Data memo: volume per atom and Debye temperature of crystals of three elements

For each of 12 crystals of three elements, the volume per atom and Debye temperature were calculated with PET-OMat-S using UPET and are given in the table below.

| crystal | volume per atom (Å³) | elastic Debye temperature (K) |
|---|---|---|
| Ni7RuSi4 (P-3m1) | 11.2 | 432.9 |
| Mn2FeNi5 (Pmmm) | 11.4 | 430.5 |
| Hf3MoN4 (Pmn2_1) | 11.4 | 539.9 |
| YSc4N5 (I4/mmm) | 12.2 | 787.3 |
| Al5Ni3Cu2 (P4/mmm) | 12.5 | 460.6 |
| Co2NiAg (Pmm2) | 12.6 | 326.4 |
| W2TeO9 (P4/mmm) | 14.2 | 621.8 |
| Mn2PdPt (Pmmm) | 15.1 | 284.4 |
| NbPt2Si3 (Pmc2_1) | 15.6 | 368.4 |
| LiIn2Ir (Heusler) | 17.5 | 240.4 |
| ScAlAs2 (P3m1) | 26.2 | 216.9 |
| Na3SbSe4 (I-43m) | 27.0 | 95.7 |

As a rule, the Debye temperature is lower for the crystals whose volume per atom is larger. W2TeO9 departs from the tendency relative to Mn2FeNi5: a larger volume per atom (14.2 Å³ against 11.4 Å³) with a higher Debye temperature (621.8 K against 430.5 K). Averaged over the 4 crystals that contain nickel, the volume per atom is 11.9 Å³. Over the remaining crystals it is 17.4 Å³. The volume per atom is largest for Na3SbSe4, at 27.0 Å³, and smallest for Ni7RuSi4, at 11.2 Å³.